## Crystals of four elements: minimum direct gaps

The values in the table are not measured but calculated: minimum direct gaps for 11 crystals of four elements, obtained with HSE06@PBE in GPAW 26.7.0. The atomic positions and cell shapes come from an earlier relaxation with PBEsol. Unlike the other columns, the mean atomic mass comes straight from the formula and not from the calculations.

```
crystal	structure	minimum direct gap (eV)	mean atomic mass (u)
LuBi2IO4	P4/mmm	2.9	97.98
NaZnHBr2	Pmmm	3.5	49.84
MgBeCd2Se4	Pmm2	2.4	71.75
Ca2Mg2OF6	Pmmn	6.5	23.52
ZrSn2Pb3O9	Pmm2	3.4	72.95
SiGeN2O	Cc	5.4	28.95
SiGeSn2O8	I-4	3.4	38.84
Zr2HfGeO8	I-4	6.4	46.80
Zn4SiSnO8	C2/m	3.3	38.31
GeSnTeSe	R3m	0.3	99.48
Sr2TaInO6	I4/m	6.1	56.70
```

Here the minimum direct gap and the mean atomic mass tend to move in opposite directions. Check Sr2TaInO6 and Zn4SiSnO8 for yourself. Sr2TaInO6 has the larger minimum direct gap (6.1 eV, against 3.3 eV for Zn4SiSnO8), yet its mean atomic mass (56.70 u) is higher than that of Zn4SiSnO8 (38.31 u). Averaged over the 8 crystals that contain oxygen, the minimum direct gap is 4.7 eV, against 2.1 eV for the remaining crystals.